The table below lists maximum gap near the Fermi level and maximum shift of a host atom for 7 point defects in crystals that contain tellurium, calculated with r2SCAN+D4 in the unnamed code.

```
crystal,crystal structure,defect,max. gap near the Fermi level (eV),max. shift of a host atom (Å)
Bi2Te3,–,"Te vacancy (3-fold site), sheet, cell of 34 atoms",0.7,0.17
GaIn3TeSe3,P3m1,"Ga interstitial, cell of 33 atoms",1.0,0.15
AgInTe2,P-4m2,"Te vacancy, cell of 31 atoms",0.4,0.70
RbBiTe2,P6_3/mmc,"Bi vacancy, cell of 31 atoms",1.2,0.03
MgZn4Te2Se3,Cm,"Zn-on-Te antisite (next to 4 Zn), cell of 30 atoms",0.8,0.80
SiBiTe3,–,"Si-on-Bi antisite, sheet, cell of 30 atoms",0.9,0.26
Zn3CdTe2SeS,Cm,"Se-on-Te antisite, cell of 32 atoms",1.2,0.15
```

On the whole, the maximum gap near the Fermi level falls as the maximum shift of a host atom rises: where the maximum shift of a host atom is larger, the maximum gap near the Fermi level is mostly smaller. The tendency does not hold for the Zn-on-Te antisite in MgZn4Te2Se3 and the Te vacancy in Bi2Te3. Although the Zn-on-Te antisite in MgZn4Te2Se3 has the larger maximum shift of a host atom, 0.80 Å compared with 0.17 Å, its maximum gap near the Fermi level of 0.8 eV is larger than the 0.7 eV of the Te vacancy in Bi2Te3.